## Calculated electron affinity, ionisation energy and band gap for single layers that contain sulfur

For this part of the report we calculated the electron affinity, ionisation energy and band gap of 13 single layers that contain sulfur using HSE06@PBE in GPAW 26.7.0, and the results are collected in the table. The structures we used were relaxed beforehand with a different method, r2SCAN.

| crystal | electron affinity (eV) | ionisation energy (eV) | band gap (eV) |
|---|---|---|---|
| HfSn3S8 | 5.5 | 7.2 | 1.71 |
| PbS | 2.6 | 4.9 | 2.32 |
| ZrSn3S8 | 5.5 | 7.2 | 1.70 |
| Zr4SeS7 | 4.8 | 6.9 | 2.05 |
| SnS | 3.0 | 5.2 | 2.24 |
| Al3Se2S | 3.6 | 6.3 | 2.72 |
| Zr2PtSe2S4 | 4.6 | 6.5 | 1.97 |
| Zr3Se2S4 | 4.7 | 6.7 | 1.97 |
| ZrHf2Se4S2 | 4.6 | 6.3 | 1.67 |
| W2MoSe2S4 | 3.6 | 5.7 | 2.12 |
| Hf3TeSeS4 | 4.6 | 6.2 | 1.65 |
| NbS2Br2 | 3.4 | 6.0 | 2.56 |
| GeS | 3.1 | 5.5 | 2.46 |

Crystals with a higher ionisation energy mostly also have a larger electron affinity. Al3Se2S and Hf3TeSeS4 depart from this pattern. The ionisation energy is higher for Al3Se2S (6.3 eV) than for Hf3TeSeS4 (6.2 eV), yet the electron affinity of Al3Se2S, at 3.6 eV, is smaller than the 4.6 eV found for Hf3TeSeS4. On average, the electron affinity is 4.8 eV for the 5 crystals that contain zirconium and 3.7 eV for the rest.